We calculated the mean nearest-neighbour distance and formation energy of 10 crystals that contain gallium with PET-MAD-S 1.6, using UPET, and list them in the following table. The mean atomic mass is not a calculated result but follows from the chemical formula.

```
crystal,mean atomic mass (u),mean nearest-neighbour distance (Å),formation energy (eV/atom)
Al2GaN3 (P6_3mc),27.62,1.90,-1.3201
Y2ScAlGa4N8 (C2/m),40.04,2.11,-0.9465
Ga5As2P2N (R3m),57.44,2.26,-0.3319
Ga5As2P3 (C2),59.14,2.38,-0.4844
AlGaAsP3 (Imm2),44.09,2.39,-0.1459
ZnAl3Ga4 (Cm),53.15,2.50,0.0444
Ga2SbAs (P3m1),84.03,2.51,-0.2975
GaW4Te8 (F-43m),140.45,2.63,-0.0853
Ta3Nb3Ga2 (Pmm2),120.13,2.64,-0.2140
LaGaPd2Sb (Pma2),108.65,2.69,-0.9452
```

LaGaPd2Sb has the largest mean nearest-neighbour distance (2.69 Å) and Al2GaN3 the smallest mean nearest-neighbour distance (1.90 Å). Across the table, a higher mean atomic mass and a larger mean nearest-neighbour distance generally occur together. Exceptions exist. One is Ga5As2P2N, whose mean atomic mass of 57.44 u is higher than the 44.09 u of AlGaAsP3, while its mean nearest-neighbour distance of 2.26 Å is smaller than the 2.39 Å of AlGaAsP3. Ga5As2P3 and ZnAl3Ga4 likewise deviate from the trend. With 59.14 u, the mean atomic mass of Ga5As2P3 is higher than the 53.15 u of ZnAl3Ga4, but the mean nearest-neighbour distance of Ga5As2P3 is smaller: 2.38 Å against 2.50 Å. Such calculations leave open whether all of these crystals can be made. Several are so far only on paper.